In what follows, 14 crystals of space group P3m1 are compared by their elastic constant C33, elastic constant C11, mean nearest-neighbour distance and elastic constant C44, all calculated with PET-MAD-S 1.6 in UPET.

| crystal | C33 (GPa) | C11 (GPa) | mean nearest-neighbour distance (Å) | C44 (GPa) |
|---|---|---|---|---|
| Ca2PCl | 73.0 | 68.71 | 2.8046 | 2.1 |
| Mg2PI | 95.9 | 97.34 | 2.6462 | 8.7 |
| AlGaBAs3 | 208.0 | 149.03 | 2.2701 | 45.6 |
| LuCuHgAs2 | 98.1 | 114.78 | 2.6085 | 22.5 |
| GaBSbN | 231.0 | 215.46 | 1.8506 | 32.3 |
| Si3Ge4Pb | 129.1 | 111.55 | 2.4501 | 29.1 |
| Ga3As2N | 188.3 | 131.88 | 2.2036 | 42.5 |
| CdHg2Te2S | 70.9 | 62.43 | 2.7058 | 10.4 |
| Mg3Cd3Te5Se | 63.3 | 52.54 | 2.7598 | 9.9 |
| Nb5MoB3C3 | 338.6 | 442.91 | 2.2271 | 130.5 |
| HfMoSi | 247.8 | 202.75 | 2.5269 | 82.8 |
| AlInP2 | 152.9 | 124.36 | 2.4153 | 29.9 |
| Ge2Pb9C | 54.4 | 44.81 | 2.7064 | 11.1 |
| Hf2MoCN2 | 359.3 | 394.64 | 2.1896 | 139.1 |

In general, a larger mean nearest-neighbour distance goes with a lower elastic constant C11, though not in every case. One exception is Ca2PCl: its mean nearest-neighbour distance is larger than that of Ge2Pb9C (2.8046 Å against 2.7064 Å), yet its elastic constant C11, 68.71 GPa, is higher than that of Ge2Pb9C, 44.81 GPa. In the comparison of Nb5MoB3C3 with GaBSbN, the tendency is also broken. Here Nb5MoB3C3 shows the larger mean nearest-neighbour distance, 2.2271 Å as opposed to 1.8506 Å, but an elastic constant C11 of 442.91 GPa that is higher than the 215.46 GPa of GaBSbN. The mean nearest-neighbour distance ranges from 1.8506 Å for GaBSbN to 2.8046 Å for Ca2PCl. Although Ga3As2N and Nb5MoB3C3 are almost alike in mean nearest-neighbour distance, at 2.2036 Å and 2.2271 Å, their elastic constants C11 of 131.88 GPa and 442.91 GPa are clearly apart.